This table covers 9 point defects in crystals that contain zinc. Its columns show the gap between filled and empty levels and outward shift of the neighbours. Each value is the result of a calculation with PBE, done in VASP 6.6.1.

| crystal | crystal structure | defect | gap between filled and empty levels (eV) | mean outward shift of neighbours (Å) |
|---|---|---|---|---|
| Zn2CdTe3 | Cm | Cd vacancy (site 1 of 2), cell of 35 atoms | 0.00 | −0.3 |
| ZnTe | wurtzite | Te vacancy, +1% biaxial strain in the (0001) plane, cell of 35 atoms | 1.27 | −0.1 |
| MgZn4Cd3O8 | P3m1 | O vacancy (site 7 of 8), cell of 47 atoms | 0.33 | 0.0 |
| Li4ZnCd3As4 | P-43m | As vacancy, cell of 23 atoms | 0.00 | 0.0 |
| MgZnCdO3 | P3m1 | Zn-on-Mg antisite, cell of 24 atoms | 0.54 | 0.0 |
| MgZnTeSe | P3m1 | Mg-on-Zn antisite, cell of 36 atoms | 0.60 | 0.1 |
| ZnCdHgS3 | P3m1 | Hg-on-Zn antisite, +2% biaxial strain in the (0001) plane, cell of 24 atoms | 0.34 | 0.2 |
| Zn2Al3InO8 | Cm | Al vacancy (site 1 of 3), cell of 27 atoms | 0.00 | 0.2 |
| Ba2ZnHgO4 | P4/mmm | Hg vacancy, +2% biaxial strain in the (001) plane, cell of 31 atoms | 0.00 | 0.5 |

On average, the gap between filled and empty levels is 0.62 eV for the 3 crystals that contain tellurium, and 0.20 eV for the others. In this set, the outward shift of the neighbours does not track the gap between filled and empty levels. The two seem unrelated.